# Calculated ionisation energy, band gap and electron affinity for films that contain rubidium

Using GPAW and HSE06@PBE, the ionisation energy, band gap and electron affinity were calculated for 13 films that contain rubidium. The results are tabulated below. The crystal structures used here had previously been relaxed with PBEsol.

```
crystal         crystal structure                     film  ionisation energy (eV)  band gap (eV)  electron affinity (eV)
Rb2CaH4(001)               I4/mmm                    7.3 Å                    4.71            4.0                   0.668
Rb4HCl3(110)               P4/mmm                   16.1 Å                    4.64            3.8                   0.793
Rb2Na3I5(110)                   –  11 Å, Rb at the surface                    5.02            4.0                   1.015
RbK2Cl3(110)               I4/mmm                    6.3 Å                    7.14            6.1                   1.042
CsRbCl2(10-10)              P-3m1                    4.0 Å                    7.02            5.7                   1.325
Rb2IBr(110)                P4/mmm                    7.1 Å                    6.47            5.1                   1.402
RbHgSe(001)                     –   7 Å, Rb at the surface                    3.18            1.5                   1.647
RbBSe3(010)                P2_1/c                   12.3 Å                    4.37            2.6                   1.746
RbAuTe(001)                  Pmma                    7.2 Å                    4.06            1.8                   2.250
RbAuO2(100)                  Cmcm                    7.1 Å                    4.90            2.6                   2.261
RbTlTe(010)                  Pnma                   10.2 Å                    4.13            1.8                   2.295
Rb2Se3(110)                Cmc2_1                   18.7 Å                    4.53            1.6                   2.932
RbHfAgTe3(010)             P2_1/m                    8.3 Å                    5.02            1.9                   3.101
```

Crystals with a higher ionisation energy tend to have a larger band gap as well, although the trend is not without exceptions. RbHfAgTe3(010) and Rb4HCl3(110) run counter to this tendency. RbHfAgTe3(010) has the higher ionisation energy of the two, 5.02 eV against 4.64 eV, but a smaller band gap, 1.9 eV against 3.8 eV.